Below are 21 crystals that contain carbon. Their mean nearest-neighbour distance and elastic constant C11 were calculated using PBE as implemented in VASP. Note on the columns: the mean atomic mass is taken from the formula, not calculated.

```
crystal   structure  mean nearest-neighbour distance (Å)  C11 (GPa)  mean atomic mass (u)
K2PtC2        P-3m1                               2.1292      38.03                    59
BaCd2TeC       P3m1                               2.6374      66.85                   100
Si6SnC          R3m                               2.1778     173.49                    37
Sc3InC        Pm-3m                               2.4671     212.34                    52
HgPd3C        Pm-3m                               2.2732     229.24                   106
SiSn3C4       P-43m                               2.0341     232.03                    54
Ni3PbC        Pm-3m                               2.1418     247.60                    79
ZrSiC2         P3m1                               2.0054     271.45                    36
Ta4C          Pm-3m                               2.3438     280.27                   147
SiSnC2        I-42d                               1.9803     283.25                    43
HfSiC2          R3m                               1.9759     284.19                    58
CO2        P4_12_12                               1.3797     325.09                    15
Fe4C          Pm-3m                               2.0383     348.55                    47
Ti3AuC        Pm-3m                               2.2638     362.70                    71
HgRu3C        Pm-3m                               2.2226     433.41                   103
ZrHfCN         P3m1                               2.3032     456.28                    74
HfTi2CN2     I4/mmm                               2.1297     471.16                    52
HfTi2C3      I4/mmm                               2.1550     472.28                    52
Zr4C3N        Pm-3m                               2.3411     482.81                    52
Zr4CN3        Pm-3m                               2.3122     518.34                    52
HfTa3C4       Pm-3m                               2.2572     690.60                    96
```

The highest elastic constant C11 belongs to HfTa3C4 (690.60 GPa), the lowest elastic constant C11 to K2PtC2 (38.03 GPa). Across these crystals, the elastic constant C11 shows no clear trend with the mean atomic mass. Splitting the table, the 5 crystals that contain hafnium give a mean elastic constant C11 of 474.90 GPa, the remainder 281.59 GPa.